The table lists the minimum direct gap and formation energy of 13 crystals of space group I-4m2, calculated with PBE in ABINIT. The mean atomic mass is not a result of the calculations but follows directly from the chemical formula.

| crystal | minimum direct gap (eV) | formation energy (eV/atom) | mean atomic mass (u) |
|---|---|---|---|
| Be5TeS4 | 1.8 | −0.8657 | 30 |
| LaNbSi2O8 | 2.4 | −2.7481 | 35 |
| Al2GaP3 | 1.8 | −0.5661 | 36 |
| YTaSi2O8 | 3.5 | −2.9203 | 38 |
| Zn4BeS5 | 2.4 | −0.8462 | 43 |
| Al3As2P | 1.8 | −0.5325 | 44 |
| MgZn4S5 | 2.2 | −0.9350 | 45 |
| ScTaO4 | 3.1 | −3.1844 | 48 |
| HfTiO4 | 2.5 | −3.2419 | 48 |
| HfGeO4 | 3.1 | −2.4478 | 53 |
| Zn3Te2S | 1.0 | −0.5306 | 81 |
| Sc2GeTe2Se2 | 0.5 | −0.9491 | 82 |
| Cd5TeSe2S2 | 0.4 | −0.5881 | 91 |

Formation energy and minimum direct gap are negatively correlated in this set: crystals whose formation energy is higher mostly have a smaller minimum direct gap. One exception concerns Al2GaP3 and Sc2GeTe2Se2. The formation energy is higher for Al2GaP3 (−0.5661 eV/atom) than for Sc2GeTe2Se2 (−0.9491 eV/atom), whereas the minimum direct gap is larger for Al2GaP3 (1.8 eV) than for Sc2GeTe2Se2 (0.5 eV). The 4 crystals that contain tellurium have a mean minimum direct gap of 0.9 eV, compared with 2.5 eV for the others.